### Computed electron affinity and ionisation energy of films with (100) faces

For 10 films with (100) faces we calculated the electron affinity and ionisation energy with PBE in CP2K, and the table collects the results. The crystal structures were relaxed beforehand with PBEsol, and these calculations start from those structures.

| crystal | crystal structure | film | electron affinity (eV) | ionisation energy (eV) |
|---|---|---|---|---|
| In5SbAs2P2(100) | I-4m2 | 4.3 Å | 3.62 | 4.74 |
| WO3(100) | P4/ncc | 10.5 Å | 7.21 | 8.67 |
| TiO2(100) | P4_2/mnm | 6.9 Å | 5.64 | 7.77 |
| Pb6SeS5(100) | C2/m | 18.9 Å | 4.00 | 4.05 |
| LiInO2(100) | I4_1/amd | 6.5 Å | 3.63 | 5.51 |
| Sc3In2N5(100) | – | 9 Å, Sc at the surface | 3.54 | 3.64 |
| SnSiO4(100) | Pmn2_1 | 7.4 Å | 6.04 | 6.46 |
| Ag3PS4(100) | Pmn2_1 | 11.3 Å | 3.81 | 5.62 |
| HfVO4(100) | Cmmm | 13.1 Å | 6.16 | 6.29 |
| YSc4N5(100) | C2/m | 18.6 Å | 3.58 | 3.84 |

The ionisation energy is highest for WO3(100) (8.67 eV) and lowest for Sc3In2N5(100) (3.64 eV). The electron affinity and the ionisation energy mostly go up together here. Where the electron affinity is larger, the ionisation energy is usually higher too. Not every pair fits. For Pb6SeS5(100) the electron affinity is 4.00 eV and for LiInO2(100) it is 3.63 eV, so Pb6SeS5(100) is ahead there. Its ionisation energy, however, is lower: 4.05 eV for Pb6SeS5(100), 5.51 eV for LiInO2(100). Averaged over the 5 crystals that contain oxygen, the ionisation energy is 6.94 eV. Over the remaining crystals it is 4.38 eV.